## Computed density of states near the Fermi level and change in volume per atom for point defects in crystals that contain iridium

For 12 point defects in crystals that contain iridium, the density of states near the Fermi level and change in volume per atom given here were obtained from PBE calculations carried out with CP2K 2026.2.

| crystal | crystal structure | defect | DOS within 0.4 eV of the Fermi level (states/eV per atom) | change in volume (%) |
|---|---|---|---|---|
| La2Pd3IrGe4 | P4mm | 25% Zn | 0.62 | −0.27 |
| Al4NiIr2Ru | R-3m | 25% Fe | 0.48 | −0.02 |
| IrO2 | P4_2/mnm | H-doped, cell of 24 atoms | 0.48 | −0.86 |
| Ti2PtIrSi4 | Pm | 12.5% Hf, +1.5% biaxial strain in the (100) plane | 0.46 | 0.88 |
| RhIrO4 | Pmn2_1 | 12.5% N | 0.45 | 0.24 |
| Ir3RuO8 | C2/m | 12.5% N | 0.45 | −0.09 |
| Al4CuIr | I422 | Ru-doped, cell of 24 atoms | 0.43 | 0.03 |
| ZnIr2Si2 | P-3m1 | 25% Ge | 0.35 | 1.04 |
| LaIrSi3 | I4mm | 16.7% Al | 0.31 | 1.72 |
| Ir5Sn7 | I4mm | 14.3% Sb | 0.31 | 0.38 |
| SrIrP | P2_13 | 12.5% As | 0.25 | 1.37 |
| Pt2Ir2Si3Ge | Pm | 8.33% As | 0.19 | 0.79 |

In general, a higher density of states near the Fermi level goes along with a smaller change in volume per atom in this set. The tendency does not hold for every pair. Ti2PtIrSi4 with 12.5% Hf has the higher density of states near the Fermi level (0.46 states/eV per atom against 0.43 states/eV per atom for Ru-doped Al4CuIr), yet its change in volume per atom of 0.88 % is larger than that of Ru-doped Al4CuIr, at 0.03 %. The change in volume per atom is largest for LaIrSi3 with 16.7% Al, at 1.72 %, and smallest for H-doped IrO2, at −0.86 %.